Below are the calculated effective hole mass and minimum direct gap of 9 crystals that contain sulfur. All values were obtained with AM05 in VASP 6.6.1. The geometries used here had been relaxed with PBEsol.

| crystal | structure | hole mass (mₑ) | minimum direct gap (eV) |
|---|---|---|---|
| MgS | P6_3mc | 0.8 | 3.472 |
| BaCa2S3 | P-3m1 | 0.5 | 2.446 |
| LiGaS2 | Pmn2_1 | 1.1 | 1.593 |
| MgCd2Se2S | Cmc2_1 | 0.4 | 1.491 |
| MgPb2Se2S | Cmc2_1 | 0.2 | 1.064 |
| RbLaHf2S6 | P4/mmm | 0.7 | 0.713 |
| Cd4TeS3 | Cm | 0.3 | 0.477 |
| Ge3Te2S | Cm | 0.1 | 0.434 |
| Zn5Te3S2 | R3m | 0.2 | 0.380 |

MgS shows the largest minimum direct gap, 3.472 eV, while Zn5Te3S2 shows the smallest minimum direct gap, 0.380 eV. Crystals with a larger effective hole mass tend to have a larger minimum direct gap. The tendency does not hold for RbLaHf2S6 and MgCd2Se2S. Although RbLaHf2S6 has the larger effective hole mass, 0.7 mₑ compared with 0.4 mₑ, its minimum direct gap of 0.713 eV is smaller than the 1.491 eV of MgCd2Se2S. The mean minimum direct gap is 0.430 eV among the 3 crystals that contain tellurium and 1.796 eV among the others.